# Surface energy, density of states near the Fermi level and band gap of films that contain cadmium

Listed here are 13 films that contain cadmium together with their surface energy, density of states near the Fermi level and band gap. The values were computed with PBEsol in GPAW 26.7.0.

```
crystal            crystal structure    film  surface energy (J/m²)  DOS within 0.2 eV of the Fermi level (states/eV per atom)  band gap (eV)
CdSnS2(110)                   P4/mmm   8.4 Å                   0.32                                                        0.1           0.00
CrCdSe2(11-20)                   R3m   8.3 Å                   0.34                                                        0.2           0.00
Sr2CdPt2(100)                   Immm   4.5 Å                   0.78                                                        0.4           0.00
Li2TlCd(110)                   F-43m   7.1 Å                   0.72                                                        0.4           0.00
SrCaCdPt2(010)                  Imm2  11.7 Å                   1.01                                                        0.4           0.00
CdAu(11-20)                  WC type   7.6 Å                   0.90                                                        0.4           0.00
Mg3Cd(111)                Cu3Au type  12.7 Å                   0.62                                                        0.5           0.00
YCdPt(110)                      I4mm  12.9 Å                   1.02                                                        0.5           0.00
Li3Cd(110)                     Fm-3m  13.9 Å                   0.65                                                        0.5           0.00
CdNiHg2Pb2(11-20)               R-3m   4.6 Å                   0.57                                                        0.5           0.00
CdPtPb(110)             half-Heusler  11.5 Å                   0.92                                                        0.5           0.00
CdSiAs2(11-20)                   R3m   6.1 Å                   0.37                                                        0.6           0.00
CaLaCd2(110)                 Heusler   5.4 Å                   0.78                                                        0.7           0.00
```

Of all entries, YCdPt(110) has the highest surface energy (1.02 J/m²) and CdSnS2(110) the lowest (0.32 J/m²). The density of states near the Fermi level does not follow the surface energy in any evident way here. A mean surface energy of 0.93 J/m² is found for the 4 crystals that contain platinum, and one of 0.59 J/m² for the others.